Calculated minimum direct gap and electron affinity are tabulated for 8 films with (11-20) faces. Calculations were done with PBE in the unnamed plane-wave code.

```
crystal             crystal structure             film  minimum direct gap (eV)  electron affinity (eV)
Si5Sn(11-20)                     P3m1  4.0 Å, H-capped                     2.06                    3.04
Al2Ga3AsP4(11-20)                 R3m            7.9 Å                     1.59                    4.16
ScInN2(11-20)                    P3m1            5.3 Å                     1.13                    3.51
CaTiTeO2(11-20)                  P3m1            5.5 Å                     0.89                    3.53
AlIn4Sb3As2(11-20)                R3m            6.8 Å                     0.58                    4.42
MgZn3O4(11-20)                   R-3m            6.1 Å                     0.50                    4.58
GaInSbAs(11-20)                   R3m            6.6 Å                     0.47                    4.55
GeSn(11-20)                      R-3m  8.8 Å, H-capped                     0.23                    4.29
```

At 4.58 eV, the electron affinity of MgZn3O4(11-20) is the largest in the table. The smallest is that of Si5Sn(11-20), at 3.04 eV. Where the minimum direct gap is larger, the electron affinity is usually smaller. The trend is not followed by MgZn3O4(11-20) and GeSn(11-20). The minimum direct gap of MgZn3O4(11-20) is larger (0.50 eV, against 0.23 eV for GeSn(11-20)), while the electron affinity of MgZn3O4(11-20), at 4.58 eV, is larger than the 4.29 eV of GeSn(11-20). Averaged over the 3 crystals that contain arsenic, the electron affinity is 4.38 eV. Over the remaining crystals it is 3.79 eV.